# Calculated formation energy and band gap for crystals that contain zinc

The table below lists the formation energy and band gap of 10 crystals that contain zinc, all calculated with PBEsol in GPAW.

| crystal | formation energy (eV/atom) | band gap (eV) |
|---|---|---|
| ZnCoTeO (P3m1) | -0.1553 | 0.0 |
| K2ZnHgAs2 (P-6m2) | -0.3713 | 0.0 |
| ZnCd3S4 (Amm2) | -0.6700 | 1.1 |
| MgZn7Cd2Te10 (Pm) | -0.4218 | 1.0 |
| Zn3FeC4 (Immm) | 0.7579 | 0.0 |
| Mg6ZnO7 (C2/m) | -2.5693 | 3.7 |
| ZnHg2TeSe2 (Immm) | -0.1570 | 0.0 |
| Ti2Zn5Rh (I4/mmm) | -0.2639 | 0.0 |
| ZnSn3O4 (Cmmm) | -0.9174 | 0.0 |
| LiZnSb (P6_3mc) | -0.3680 | 0.4 |

There is a general tendency in the table for a higher formation energy to go with a smaller band gap, although it does not hold for every pair. It does not hold for LiZnSb against ZnSn3O4: formation energy -0.3680 eV/atom against -0.9174 eV/atom, but band gap 0.4 eV against 0.0 eV, so the band gap of LiZnSb is larger.